**Crystals of space group P3m1: effective hole mass, effective electron mass and formation energy**

Each row holds one of 6 crystals of space group P3m1, together with its effective hole mass, effective electron mass and formation energy. The values come from PBE+D3(BJ) calculations run in VASP.

```
crystal      hole mass (mₑ)  electron mass (mₑ)  formation energy (eV/atom)
Sn5Se3S7               0.56                0.36                       -0.47
InAlN2                 0.41                0.13                       -0.30
Zr2Sn3Se5S5            0.33                0.56                       -0.87
W3MoSe2S6              0.72                0.66                       -0.86
AgSbBr4                1.10                2.10                       -0.51
Al3Ga5Te8              0.22                0.30                       -0.30
```

Sorting by effective electron mass brings out a trend: the formation energy is mostly lower where the effective electron mass is larger, even if not in every case. One exception is AgSbBr4: its effective electron mass is larger than that of Zr2Sn3Se5S5 (2.10 mₑ against 0.56 mₑ), yet its formation energy is higher, at -0.51 eV/atom against -0.87 eV/atom. The largest effective electron mass in the table belongs to AgSbBr4, at 2.10 mₑ, and the smallest to InAlN2, at 0.13 mₑ.